The data cover 6 crystals of the CsCl type that contain rhodium. For each one the table gives the lattice parameter a, linear thermal expansion coefficient at 300 K, Poisson's ratio and heat capacity at 300 K. We calculated them with PET-OMAD-S, using UPET 0.3.1.

| crystal | a (Å) | linear thermal expansion at 300 K (×10⁻⁶/K) | Poisson's ratio | isobaric heat capacity at 300 K (J/(K·mol of atoms)) |
|---|---|---|---|---|
| InRh | 3.19 | 12.29 | 0.41 | 25 |
| YRh | 3.38 | 10.65 | 0.37 | 25 |
| GaRh | 2.99 | 12.85 | 0.35 | 24 |
| ScRh | 3.18 | 10.14 | 0.34 | 24 |
| MgRh | 3.08 | 12.58 | 0.28 | 23 |
| AlRh | 2.97 | 9.52 | 0.28 | 23 |

The Poisson's ratio increases step by step down the group: AlRh 0.28, GaRh 0.35, InRh 0.41. Sorting by Poisson's ratio roughly sorts by heat capacity at 300 K too. Crystals with a higher Poisson's ratio mostly have a higher heat capacity at 300 K.